**Calculated formation energies of crystals that contain silver**

The table below lists the formation energies of 18 crystals that contain silver, calculated with PBEsol in GPAW 26.7.0. It should be kept in mind that the mean atomic mass follows from the formula and is therefore not an outcome of the calculations.

<table>
<tr><th>crystal</th><th>formation energy (eV/atom)</th><th>mean atomic mass (u)</th></tr>
<tr><td>AgBi2 (Cmcm)</td><td>0.0808</td><td>175.28</td></tr>
<tr><td>AgPdPt4Sn2 (R3m)</td><td>−0.2490</td><td>154.00</td></tr>
<tr><td>In2AgAu (Pmma)</td><td>−0.1212</td><td>133.62</td></tr>
<tr><td>Ag3Pt (Cu3Au type)</td><td>0.0105</td><td>129.67</td></tr>
<tr><td>AgAuPd2Sn2 (P3m1)</td><td>−0.2735</td><td>125.85</td></tr>
<tr><td>In2Ag2Te3Se (Amm2)</td><td>−0.1983</td><td>113.39</td></tr>
<tr><td>InAg (Pm)</td><td>−0.0165</td><td>111.34</td></tr>
<tr><td>Ni2AgTe4 (spinel)</td><td>−0.1657</td><td>105.09</td></tr>
<tr><td>Ta4Co7Ag (C2/m)</td><td>−0.0781</td><td>103.68</td></tr>
<tr><td>ZnAg7 (Pmm2)</td><td>−0.0144</td><td>102.56</td></tr>
<tr><td>Cu3Ag7Pd2Sn4 (Pm)</td><td>−0.0972</td><td>102.09</td></tr>
<tr><td>Hf4Al6AgAu (C2/m)</td><td>−0.4756</td><td>98.39</td></tr>
<tr><td>Mg3Ag13 (P4mm)</td><td>−0.1355</td><td>92.20</td></tr>
<tr><td>Ni3Ag2Sn2 (C2/m)</td><td>0.0411</td><td>89.89</td></tr>
<tr><td>Ti2Al3AgRu4 (P4mm)</td><td>−0.5963</td><td>68.88</td></tr>
<tr><td>CoAgSiGe (Pmc2_1)</td><td>−0.1370</td><td>66.88</td></tr>
<tr><td>Al5Cu4Ag3 (Cmm2)</td><td>−0.0610</td><td>59.39</td></tr>
<tr><td>Al3CuAg (P2/m)</td><td>−0.0635</td><td>50.47</td></tr>
</table>

Among these crystals, the formation energy is highest for AgBi2 (0.0808 eV/atom) and lowest for Ti2Al3AgRu4 (−0.5963 eV/atom). For the crystals considered here, the formation energy and the mean atomic mass vary largely independently of each other. Among the 4 crystals that contain aluminium, the formation energy averages −0.2991 eV/atom, whereas the remaining crystals average −0.0967 eV/atom.